### Minimum optical phonon frequency and mean nearest-neighbour distance in crystals that contain tellurium

The minimum optical phonon frequency and mean nearest-neighbour distance of 11 crystals that contain tellurium were calculated with MACE-MPA-0, using MACE 0.3.16, and are collected in the table.

| crystal | min. optical phonon at Γ (cm⁻¹) | mean nearest-neighbour distance (Å) |
|---|---|---|
| ScTe (NiAs type) | 111 | 2.9484 |
| Sc2Ge2Te4Se (Cm) | -64 | 2.8096 |
| Zn2TeS (P3m1) | 53 | 2.4423 |
| In4TeSe2S (Cm) | -36 | 2.8222 |
| LiMn2InTe4 (I-42m) | 47 | 2.7645 |
| Li2TeO4 (Cmcm) | 55 | 1.8938 |
| HgPbTeS (R3m) | 10 | 2.8284 |
| Mg3Te2Se (Imm2) | 50 | 2.6710 |
| Pt6TeSe5 (R32) | 22 | 2.5919 |
| CdTe4S (Pmn2_1) | -39 | 2.7010 |
| InSnTe2 (P4/mmm) | 30 | 3.1733 |

No clear relation between minimum optical phonon frequency and mean nearest-neighbour distance is apparent in this table. A negative value in the phonon frequency table represents an imaginary frequency and shows that the structure, as given, is not stable.